Crystals of three elements: volume per atom and density

For 12 crystals of three elements, the volume per atom and density were calculated with PBE using VASP, and the results are collected below. The mean atomic mass needs no calculation, since the formula alone fixes it.

```
crystal   structure  volume per atom (Å³)  density (g/cm³)  mean atomic mass (u)
Zn4Ni3Pt         R3                 13.24             9.92                    79
RuPbO3          R3m                 12.82             9.23                    71
CuRhO2     I4_1/amd                 10.86             7.58                    50
HfWO5        Pmn2_1                 14.53             7.22                    63
Ga3In5N8        P-4                 14.33             6.48                    56
TlGeI3         Cmcm                 38.36             5.69                   132
TaSi3C4        P3m1                 11.46             5.68                    39
SnTeS         F-43m                 29.73             5.18                    93
MnFe5O8       F-43m                 10.67             5.14                    33
CaGa3Si        I4mm                 20.41             4.51                    55
NaAgCl2        P3m1                 22.56             3.71                    50
NbSi7C8         R3m                 10.97             3.65                    24
```

- Looking at the volume per atom, MnFe5O8 is at the low end of the table with 10.67 Å³ and TlGeI3 at the high end with 38.36 Å³.
- As a rule, the volume per atom and the mean atomic mass go up together here, though not in every case.
- NaAgCl2 does not fit this tendency. Its volume per atom is larger than that of RuPbO3 (22.56 Å³ against 12.82 Å³), yet its mean atomic mass is lower (50 u against 71 u).
- CaGa3Si and Zn4Ni3Pt are a further exception. CaGa3Si has the larger volume per atom (20.41 Å³ against 13.24 Å³), yet its mean atomic mass is lower (55 u against 79 u).
- Averaged over the 4 crystals that contain oxygen, the volume per atom is 12.22 Å³. For the rest it is 20.13 Å³.

The volumes here come from PBE, which usually makes them slightly too large and the densities slightly too small.